Listed here are 13 crystals of space group R3m and their estimated Vickers hardness, elastic constant C44 and elastic constant C11, each value calculated by the unnamed code with PBEsol.

| crystal | estimated Vickers hardness (GPa) | C44 (GPa) | C11 (GPa) |
|---|---|---|---|
| Ga2In5N7 | 9 | 49.8 | 236.66 |
| Si9Ge5 | 9 | 52.3 | 170.35 |
| AlGa4As2P3 | 7 | 41.9 | 151.00 |
| AlGa4As5 | 6 | 37.5 | 133.96 |
| Ga7Sb2As2P3 | 6 | 36.0 | 128.11 |
| Al2Ga3SbP4 | 6 | 37.1 | 131.07 |
| AlGa2In2As5 | 5 | 29.7 | 111.69 |
| AlGa4Sb5 | 5 | 27.2 | 98.32 |
| GaAlSb2 | 5 | 26.6 | 97.87 |
| Al3GaInSb5 | 4 | 24.3 | 91.52 |
| GaIn6As7 | 4 | 24.3 | 98.02 |
| Ga3In2Sb5 | 4 | 22.6 | 82.59 |
| In7Sb2As4P | 4 | 21.4 | 86.56 |

Elastic constant C11 tends to be higher where elastic constant C44 is higher. Si9Ge5 and Ga2In5N7 go against this: Si9Ge5 has the higher elastic constant C44 (52.3 GPa against 49.8 GPa) but the lower elastic constant C11 (170.35 GPa against 236.66 GPa). Elastic constant C11 spans from 82.59 GPa for Ga3In2Sb5 to 236.66 GPa for Ga2In5N7. Crystals that contain antimony (7 of them) average 102.29 GPa in elastic constant C11. The others average 150.28 GPa.